## Computed distance to the site's neighbours and change in volume per atom of point defects in crystals that contain arsenic

The table below lists the distance to the site's neighbours and change in volume per atom of 14 point defects in crystals that contain arsenic. All values were calculated with LDA in CP2K 2026.2.

```
crystal      crystal structure                                              defect  mean distance to neighbours (Å)  change in volume (%)
In6As5N                   P31m                          Sn-doped, cell of 36 atoms                             2.14                  0.33
Y4AsClO4                  P2/m                                               25% N                             2.21                  2.64
In3As2P                  I-4m2   16.7% Pb, −1.5% biaxial strain in the (001) plane                             2.71                  2.56
AlIn2SbAs2                P3m1                                            12.5% Cd                             2.62                 -0.86
As                        R-3m  3.12% Pb, +2.4% biaxial strain in the (0001) plane                             2.78                  1.18
In8Sb3As2P3                 Pm                                            6.25% Pb                             2.77                  1.03
GaInSbAs                   R3m    25% Zn, +1.5% biaxial strain in the (0001) plane                             2.56                  0.04
Ga2CuAsSe2               I-4m2                          Ge-doped, cell of 54 atoms                             2.36                 -0.08
Ga2AsP                     R3m                                              25% Si                             2.33                 -1.21
Al2AsP                    P3m1                          Se-doped, cell of 32 atoms                             2.51                  0.68
AlInSbAs                   R3m                                              25% Si                             2.71                 -0.86
As2PN5                      Cm                                              25% Ge                             1.79                  0.79
In2SbAs                  P-4m2                          Sn-doped, cell of 32 atoms                             2.72                  0.65
In3AsP2                   P3m1                          Se-doped, cell of 24 atoms                             2.72                  2.27
```

Sorting the crystals by change in volume per atom did not bring them into any recognisable order of distance to the site's neighbours. At the top end, the change in volume per atom of Y4AsClO4 with 25% N was 2.64 %. At the bottom end was Ga2AsP with 25% Si, with a change in volume per atom of -1.21 %.